For this screening we calculated the Fermi velocity and density of states near the Fermi level of 6 crystals of space group I4/mmm that contain platinum using LDA as implemented in FLEUR, and the results are collected in the table. We took structures that had already been relaxed with r2SCAN. The mean atomic mass in the table is not a calculated result but follows directly from each formula.

| crystal | mean atomic mass (u) | mean Fermi velocity (×10⁵ m/s) | DOS within 0.2 eV of the Fermi level (states/eV per atom) |
|---|---|---|---|
| Pt | 195 | 6.588 | 1.123 |
| NbPt2 | 161 | 4.597 | 0.490 |
| TaPt2 | 190 | 5.094 | 0.420 |
| Pt2Sn | 170 | 10.268 | 0.353 |
| Pt2Ge | 154 | 10.209 | 0.271 |
| Pt2Si | 139 | 10.419 | 0.254 |

Crystals with a higher Fermi velocity mostly have a lower density of states near the Fermi level, though the trend is not strict. Not every crystal fits, though. Pt has a Fermi velocity of 6.588 ×10⁵ m/s against 4.597 ×10⁵ m/s for NbPt2, but its density of states near the Fermi level, at 1.123 states/eV per atom, is higher than the 0.490 states/eV per atom of NbPt2.